The elastic constant C11 and longitudinal speed of sound in this table belong to 7 crystals that contain arsenic and result from calculations with LDA in CP2K 2026.2.

| crystal | structure | C11 (GPa) | longitudinal speed of sound (km/s) |
|---|---|---|---|
| Rb2Ca2SbAs | P4mm | 45.61 | 3.29 |
| Na3AsS4 | I-43m | 57.09 | 4.13 |
| Ca3AsBr3 | Pm-3m | 101.10 | 4.59 |
| GaIn2As3 | P3m1 | 108.80 | 4.32 |
| Al3As2P | I-4m2 | 148.04 | 6.42 |
| Al2GaAs2P | I-4m2 | 149.49 | 5.98 |
| Al2AsP | P-4m2 | 152.16 | 6.74 |

The longitudinal speed of sound is highest for Al2AsP, at 6.74 km/s, and lowest for Rb2Ca2SbAs, at 3.29 km/s. In general, a higher longitudinal speed of sound goes with a higher elastic constant C11 in this table.

Compare Ca3AsBr3 and GaIn2As3: the longitudinal speed of sound is 4.59 km/s for Ca3AsBr3 and 4.32 km/s for GaIn2As3, while the elastic constant C11 is 101.10 GPa and 108.80 GPa. So Ca3AsBr3 has the higher longitudinal speed of sound but a lower elastic constant C11. The 3 crystals that contain phosphorus have a mean longitudinal speed of sound of 6.38 km/s. The others average 4.08 km/s.